For 15 crystals of space group I-4m2, the maximum zone-centre phonon frequency without LO shift, mean nearest-neighbour distance and Young's modulus were calculated with PBE, using Quantum ESPRESSO 7.5, and are collected in the table below.

\begin{tabular}{lrrr}
\hline
crystal & max. phonon at Γ, no LO shift (cm⁻¹) & mean nearest-neighbour distance (Å) & Young's modulus (GPa) \\
\hline
TiWO4 & 611.78 & 1.966 & 235 \\
Si4GeC5 & 899.10 & 1.907 & 413 \\
Sc2AlN3 & 684.15 & 2.027 & 147 \\
HfSi2SnO8 & 967.24 & 1.724 & 241 \\
Si4SnC5 & 864.47 & 1.934 & 364 \\
B3PN2 & 1021.41 & 1.679 & 566 \\
AlGa2P3 & 435.46 & 2.382 & 123 \\
ScTaO4 & 659.43 & 2.000 & 150 \\
Si5Sn & 467.24 & 2.423 & 126 \\
Al2GaAs2P & 405.11 & 2.440 & 106 \\
In3As2P & 283.90 & 2.636 & 68 \\
KAlF4 & 762.55 & 1.897 & 14 \\
Al3As2P & 416.28 & 2.439 & 106 \\
In3SbP2 & 288.69 & 2.646 & 65 \\
AlGa2As2P & 377.50 & 2.439 & 107 \\
\hline
\end{tabular}

Of the crystals in the table, B3PN2 has the highest Young's modulus (566 GPa) and KAlF4 has the lowest Young's modulus (14 GPa). There is a general trend in the table. When the maximum zone-centre phonon frequency without LO shift is higher, the Young's modulus is in most cases higher as well. Not every pair follows the tendency. KAlF4 has the higher maximum zone-centre phonon frequency without LO shift (762.55 cm⁻¹, compared with 435.46 cm⁻¹ for AlGa2P3), yet its Young's modulus is lower (14 GPa, compared with 123 GPa).